Density of states near the Fermi level and work function of films with (100) faces

Here are calculated values for 13 films with (100) faces, covering density of states near the Fermi level and work function, obtained with LDA using GPAW 26.7.0. The geometries used here come from an earlier relaxation with PBEsol.

| crystal | crystal structure | film | DOS within 0.2 eV of the Fermi level (states/eV per atom) | work function (eV) |
|---|---|---|---|---|
| Ba2Ca3Si5(100) | – | 11 Å, Ba at the surface | 0.7 | 2.907 |
| ZrGe(100) | Pnma | 7.0 Å | 0.5 | 3.065 |
| LiZr(100) | P4/nmm | 9.0 Å | 0.9 | 3.196 |
| Hf4CdPt(100) | C2/m | 5.6 Å | 2.1 | 4.107 |
| Nb3B2(100) | P4/mbm | 12.3 Å | 0.5 | 4.166 |
| TiSi(100) | Cmmm | 5.4 Å | 0.9 | 4.176 |
| LiZrSiAs(100) | P4/nmm | 5.4 Å | 0.5 | 4.319 |
| TiPt(100) | Pmma | 13.7 Å | 1.0 | 4.382 |
| WMoSi4(100) | Cmmm | 4.5 Å | 0.8 | 4.496 |
| InAu2Sb(100) | Pmmn | 8.8 Å | 0.3 | 4.572 |
| TaSiAs(100) | P4/nmm | 7.0 Å | 0.6 | 4.778 |
| NbS2(100) | rutile | 15.0 Å | 0.6 | 5.723 |
| MgCuSe2(100) | Pmn2_1 | 4.0 Å | 0.6 | 5.729 |

In this table the work function and the density of states near the Fermi level show no clear relation to each other. Hf4CdPt(100) and TiSi(100) have nearly the same work function (4.107 eV and 4.176 eV), yet their density of states near the Fermi level differs clearly, at 2.1 states/eV per atom and 0.9 states/eV per atom. The mean work function is 3.527 eV over the 3 crystals that contain zirconium and 4.504 eV over the others.